### Table of density and mean nearest-neighbour distance for crystals of space group C2/m

The following table holds calculated values. It gives the density and mean nearest-neighbour distance for 10 crystals of space group C2/m. The calculations used PBEsol in GPAW.

```
crystal     density (g/cm³)  mean nearest-neighbour distance (Å)
TiW5N6               14.041                                 2.05
Ta3NbC4              12.943                                 2.22
Al6Au5Pd             10.602                                 2.61
Zr2HfN3               9.583                                 2.25
Pb3TeSe2              8.398                                 3.06
ZnGa4Ni               6.870                                 2.43
ScAl2Ag3O6            6.080                                 1.98
Al2GaTe3              5.729                                 2.84
Ti2NbMoS8             4.150                                 2.41
CaV2O6                3.017                                 1.77
```

No crystal in the table has a mean nearest-neighbour distance above that of Pb3TeSe2, which is 3.06 Å. None has a mean nearest-neighbour distance below that of CaV2O6, which is 1.77 Å. Sorting these crystals by density gives no clear pattern in the mean nearest-neighbour distance.